Calculations with AM05, run in SIESTA 5.4.2, supply the band gap, mean nearest-neighbour distance and formation energy of the 8 crystals of space group Cm in the table. The formula alone determines the mean atomic mass, so this column is not a calculated result.

| crystal | band gap (eV) | mean nearest-neighbour distance (Å) | formation energy (eV/atom) | mean atomic mass (u) |
|---|---|---|---|---|
| Si7Pb9 | 0.00 | 2.6548 | 0.433 | 129 |
| Si7Sn9 | 0.00 | 2.5796 | 0.138 | 79 |
| Si7Ge9 | 0.37 | 2.4098 | 0.017 | 53 |
| GaIn5Sb3As3 | 0.00 | 2.6569 | -0.152 | 103 |
| AlGa3As3N | 0.00 | 2.2040 | -0.309 | 59 |
| MgCd4HgS6 | 1.27 | 2.5176 | -0.682 | 72 |
| Mg3Zn3Te2Se4 | 1.72 | 2.5244 | -0.757 | 70 |
| MgZn2O3 | 1.46 | 1.9790 | -1.801 | 34 |

The band gap and the formation energy mostly move in opposite directions in this table. Compare Si7Ge9 with AlGa3As3N: the band gap of Si7Ge9, 0.37 eV, exceeds that of AlGa3As3N, 0.00 eV, yet the formation energy of Si7Ge9, 0.017 eV/atom, is higher than the -0.309 eV/atom of AlGa3As3N.

These calculations leave open whether every crystal listed here can be made. Some exist only on paper.